### Table of band gap and ionisation energy for sheets that contain cadmium

The table holds calculated band gap and ionisation energy. It covers 11 sheets that contain cadmium. The calculations used PBE+D3(BJ) in VASP.

| crystal | form | band gap (eV) | ionisation energy (eV) |
|---|---|---|---|
| Cd2AsI | single layer | 0.34 | 4.215 |
| CdH2O2 | 4 layers | 1.80 | 4.301 |
| CdSbSe3 | single layer | 0.89 | 5.708 |
| CdGeI4 | 3 layers | 1.86 | 5.821 |
| ZnCdP2S6 | single layer | 2.22 | 6.133 |
| CdI2O6 | 2 layers | 3.26 | 6.252 |
| Cd3HgBr3Cl5 | single layer | 2.70 | 7.384 |
| TiCdCl6 | 2 layers | 1.99 | 7.768 |
| MgCdCl4 | 5 layers | 3.98 | 7.853 |
| ZnCd2Cl6 | 2 layers | 3.84 | 7.887 |
| MgCd2Cl6 | single layer | 4.15 | 7.978 |

The band gap is largest for MgCd2Cl6, 4.15 eV, and smallest for Cd2AsI, 0.34 eV. The ionisation energy and the band gap tend to rise together. A higher ionisation energy usually comes with a larger band gap.

Not every pair fits. For TiCdCl6 the ionisation energy is 7.768 eV and the band gap is 1.99 eV. For CdI2O6 they are 6.252 eV and 3.26 eV. The band gap of TiCdCl6 is smaller, although its ionisation energy is higher. The ionisation energy is almost equal for TiCdCl6 (7.768 eV) and MgCdCl4 (7.853 eV). The band gap is not: 1.99 eV against 3.98 eV. Crystals that contain chlorine: 5 entries, mean band gap 3.33 eV. All others: mean band gap 1.73 eV.